This table covers 12 crystals of space group R3m that contain arsenic. The columns give lattice parameters a, calculated with vdW-DF-C09 in SIESTA. Unlike the other values, the mean atomic mass is fixed by the formula.

```json
[
  {"crystal": "GaIn3As2P2", "mean atomic mass (u)": 78.2, "a (Å)": 4.195},
  {"crystal": "In2AsN", "mean atomic mass (u)": 79.6, "a (Å)": 3.901},
  {"crystal": "GaIn4Sb2As3", "mean atomic mass (u)": 99.7, "a (Å)": 4.408},
  {"crystal": "GaIn4As3P2", "mean atomic mass (u)": 81.6, "a (Å)": 4.223},
  {"crystal": "GaAlAs2", "mean atomic mass (u)": 61.6, "a (Å)": 4.039},
  {"crystal": "Ga5SbAs4", "mean atomic mass (u)": 77.0, "a (Å)": 4.110},
  {"crystal": "Zn2AsI", "mean atomic mass (u)": 83.1, "a (Å)": 4.166},
  {"crystal": "BSbAsP", "mean atomic mass (u)": 59.6, "a (Å)": 3.192},
  {"crystal": "GaIn3As2N2", "mean atomic mass (u)": 74.0, "a (Å)": 3.843},
  {"crystal": "GaIn4As3N2", "mean atomic mass (u)": 78.2, "a (Å)": 3.946},
  {"crystal": "BiAs", "mean atomic mass (u)": 142.0, "a (Å)": 4.223},
  {"crystal": "Ga8SbAs2P5", "mean atomic mass (u)": 61.5, "a (Å)": 3.980}
]
```

The lattice parameter a is largest for GaIn4Sb2As3 (4.408 Å) and smallest for BSbAsP (3.192 Å). Crystals with a higher mean atomic mass mostly have a larger lattice parameter a as well. Compare In2AsN and GaAlAs2. For In2AsN, the mean atomic mass is 79.6 u, for GaAlAs2 it is 61.6 u. So the mean atomic mass of In2AsN is higher. But the lattice parameter a of In2AsN, 3.901 Å, is smaller than that of GaAlAs2, 4.039 Å.